Computed values of distance to the site's neighbours and change in volume per atom for point defects in crystals that contain oxygen

Calculations with PBEsol in VASP 6.6.1 give the distance to the site's neighbours and change in volume per atom listed below for 16 point defects in crystals that contain oxygen.

| crystal | crystal structure | defect | mean distance to neighbours (Å) | change in volume (%) |
|---|---|---|---|---|
| KLaTa2O6 | P4/mmm | P-doped, cell of 30 atoms | 2.2452 | 4.21 |
| RhO2 | rutile | 12.5% F | 2.0636 | 2.18 |
| Mg2ZnCdO4 | C2/m | 25% N | 2.1948 | 2.02 |
| YBi2ClO4 | P4/mmm | Br-doped, cell of 32 atoms | 3.5650 | 1.01 |
| Zr4Pd2O | Fd-3m | F-doped, cell of 28 atoms | 2.4086 | 0.93 |
| Mg2Zn3O5 | R3m | 16.7% Al | 1.8698 | 0.72 |
| ZrTiO4 | I-4m2 | Pd-doped, cell of 30 atoms | 2.0076 | 0.52 |
| Si3Bi2O9 | P6_3/m | Pb-doped, cell of 28 atoms | 2.2600 | 0.29 |
| MgZn2O3 | P3m1 | 8.33% Fe | 1.9650 | 0.28 |
| ZrTiPb2O6 | P4mm | 4.17% N | 1.8769 | -0.01 |
| LaLuO3 | P3m1 | 11.1% Hf | 2.1765 | -0.08 |
| MnCrO4 | P2_1/m | 12.5% N | 1.8441 | -0.23 |
| CoPtO2 | R-3m | 7.14% N | 1.8641 | -0.24 |
| WMoO6 | P4/nmm | V-doped, cell of 32 atoms | 1.8374 | -0.60 |
| PbTiO3 | P4mm | 5.56% H | 2.0416 | -2.89 |
| WO3 | P4/nmm | 25% Fe | 1.8204 | -4.08 |

The distance to the site's neighbours ranges from 1.8204 Å for WO3 with 25% Fe to 3.5650 Å for Br-doped YBi2ClO4. Crystals with a larger distance to the site's neighbours tend to have a larger change in volume per atom as well. An exception is found in LaLuO3 with 11.1% Hf and Mg2Zn3O5 with 16.7% Al: although the distance to the site's neighbours of LaLuO3 with 11.1% Hf is larger (2.1765 Å against 1.8698 Å), its change in volume per atom is smaller than that of Mg2Zn3O5 with 16.7% Al (-0.08 % against 0.72 %).